The following table gives calculated values for the density and formation energy of 6 crystals of space group F-43m. The calculations were carried out in UPET with PET-OMat-S. The mean atomic mass given in the table is not a result of the calculations. It follows directly from the chemical formula.

```
crystal,density (g/cm³),mean atomic mass (u),formation energy (eV/atom)
CsRbPtCl6,3.7,69.6,-1.448
CsKAgSbCl6,3.3,61.4,-1.427
LuYMgAl,5.4,78.8,-0.268
MnInNiPt,11.4,105.9,-0.251
ZnNiAuPt,14.8,129.0,-0.188
HfInFeCo,11.2,102.0,-0.177
```

Of the crystals in the table, ZnNiAuPt has the highest density, 14.8 g/cm³, and CsKAgSbCl6 has the lowest, 3.3 g/cm³. Every crystal occupies the same place in the order by density as in the order by mean atomic mass.